This table gives calculated values of the maximum shift of a host atom, gap between filled and empty levels and defect formation energy for 9 oxygen vacancies. All calculations were carried out with r2SCAN in the unnamed plane-wave code.

\begin{tabular}{lrrrrr}
\hline
crystal & crystal structure & defect & max. shift of a host atom (Å) & gap between filled and empty levels (eV) & defect formation energy (eV) \\
\hline
SrSc2O4 & Cmcm & O vacancy (next to 4 Sc), cell of 41 atoms & 0.064 & 0.61 & 7.0 \\
Zr2HfTiO8 & C222 & O vacancy (next to 1 Ti and 2 Zr), cell of 35 atoms & 0.101 & 0.74 & 6.2 \\
Mg2ZnO3 & P-3m1 & O vacancy (next to 3 Mg and 3 Zn), cell of 23 atoms & 0.138 & 2.41 & 5.8 \\
Ba2CuO2F & R-3m & O vacancy, cell of 41 atoms & 0.171 & 1.41 & 5.1 \\
ZnO & wurtzite & O vacancy, cell of 35 atoms & 0.229 & 2.04 & 0.9 \\
Si2N2O & Cmc2\_1 & O vacancy, cell of 39 atoms & 0.250 & 4.91 & 5.9 \\
Ba2TiPbO6 & P4mm & O vacancy (6-fold site), cell of 39 atoms & 0.338 & 1.49 & 2.4 \\
K2Ge2Pb2O7 & P-3 & O vacancy (4-fold site), cell of 25 atoms & 0.473 & 2.28 & 3.6 \\
Si6GeSnO16 & C2 & O vacancy (site 4 of 8), cell of 23 atoms & 0.492 & 5.18 & 3.7 \\
\hline
\end{tabular}

The O vacancy in Si6GeSnO16 has the largest gap between filled and empty levels in the table, at 5.18 eV, whereas the smallest gap between filled and empty levels belongs to the O vacancy in SrSc2O4, at 0.61 eV. If the crystals are compared in pairs, the one with the larger gap between filled and empty levels usually also has the larger maximum shift of a host atom. Compare the O vacancy in Mg2ZnO3 with the O vacancy in Ba2TiPbO6: the O vacancy in Mg2ZnO3 has the larger gap between filled and empty levels (2.41 eV against 1.49 eV) but the smaller maximum shift of a host atom (0.138 Å against 0.338 Å). We treat the defects as neutral and give their energies for exchange of atoms with the pure elements.